The net spin moment per atom and density of states near the Fermi level of crystals of space group P6_3/mmc

For this comparison I took 7 crystals of space group P6_3/mmc and calculated their net spin moment per atom and density of states near the Fermi level with PBEsol, using SIESTA 5.4.2. The geometries were relaxed beforehand, using r2SCAN. No calculation lies behind the mean atomic mass. The formula fixes it.

```
crystal  net moment per atom (μB)  DOS within 0.2 eV of the Fermi level (states/eV per atom)  mean atomic mass (u)
YFeO3                       0.899                                                       0.50                  38.5
RbFeCl3                     0.800                                                       1.12                  49.5
RbCoCl3                     0.600                                                       0.94                  50.2
RbCuCl3                     0.000                                                       1.20                  51.1
Fe3Ge                       1.657                                                       0.66                  60.0
VCu3                        0.475                                                       0.88                  60.4
Ru2Si                       0.000                                                       1.44                  76.7
```

I see a general tendency for the density of states near the Fermi level to be lower when the net spin moment per atom is larger. It is a tendency, not a law. The tendency does not hold for RbFeCl3 compared with VCu3. Although the net spin moment per atom of RbFeCl3 is larger (0.800 μB against 0.475 μB), its density of states near the Fermi level, 1.12 states/eV per atom, is higher than the 0.88 states/eV per atom of VCu3. If I separate the 3 crystals that contain iron from the others, their mean net spin moment per atom comes to 1.119 μB, compared with 0.269 μB.